Band gap and birefringence for a set of crystals of three elements

Calculations with PBE+D3(BJ) in Quantum ESPRESSO have given us the band gap and birefringence of 12 crystals of three elements, which are set out in the table below. The geometries entering these calculations come from an earlier relaxation with PBE. The mean atomic mass in the table is not a result of the calculations but follows directly from the formula.

```
crystal,structure,mean atomic mass (u),band gap (eV),"birefringence, extraordinary less ordinary index"
LaIO,P4/nmm,93.94,3.362,-0.26
Rb2TeBr6,Fm-3m,86.44,2.053,0.00
LaClO,P4/nmm,63.45,4.158,-0.06
SiPbO3,cubic perovskite,56.66,1.304,0.00
Na2BrCl,P4/mmm,40.33,4.477,-0.01
AgNO3,R3m,33.97,1.719,-0.35
NaAlO2,R-3m,20.49,4.749,-0.06
Li2ClF,P4/mmm,17.08,6.610,-0.04
NaNO3,R3m,17.00,2.616,-0.24
LiAlO2,R-3m,16.48,6.184,-0.06
LiMgN,half-Heusler,15.08,2.345,0.00
LiNO3,R3m,13.79,2.578,-0.25
```

Within this set, the band gap does not follow the birefringence in any recognisable way. On average, the birefringence is -0.21 among the 4 crystals that contain nitrogen, compared with -0.06 among the rest of the table. Calculations with PBE+D3(BJ) typically underestimate band gaps relative to measurement.